Crystals of space group R3m that contain oxygen: calculated shear modulus and Debye temperature

For 14 crystals of space group R3m that contain oxygen I calculated the shear modulus and Debye temperature with rigid-ion Morse in LAMMPS. The results are in the table that follows. Mean atomic masses are taken from the formulas, not from the calculations.

| crystal | mean atomic mass (u) | shear modulus (GPa) | elastic Debye temperature (K) |
|---|---|---|---|
| TiZn3NiSiO8 | 32.77 | 85.3 | 610.5 |
| MgSc3ZnAlO8 | 27.11 | 75.5 | 646.5 |
| MgScZnAl3O8 | 24.54 | 82.2 | 695.8 |
| Mg3Al2O6 | 20.26 | 31.1 | 480.2 |
| CaZnO2 | 34.36 | 64.2 | 528.4 |
| MgCoO2 | 28.81 | 31.5 | 412.8 |
| MgSc2O4 | 25.46 | 52.1 | 566.7 |
| CaZnFe4O8 | 32.63 | 63.0 | 537.2 |
| Mg4Zn3O7 | 28.95 | 105.8 | 711.2 |
| MgZn4O5 | 36.58 | 36.2 | 391.6 |
| Mg2Zn5O7 | 34.82 | 35.5 | 397.5 |
| TiZnNi3SiO8 | 31.81 | 87.0 | 626.2 |
| Al2O3 | 20.39 | 94.4 | 800.5 |
| ScZnAlO4 | 28.76 | 72.0 | 609.0 |

Of all entries, Mg4Zn3O7 shows the highest shear modulus (105.8 GPa), while Mg3Al2O6 shows the lowest shear modulus (31.1 GPa). Sorting the table by shear modulus puts most crystals in a similar order by Debye temperature, so a higher shear modulus usually means a higher Debye temperature. I find that MgZn4O5 and Mg3Al2O6 break the tendency. MgZn4O5 has the higher shear modulus (36.2 GPa to 31.1 GPa), while its Debye temperature, 391.6 K, is lower than that of Mg3Al2O6, 480.2 K.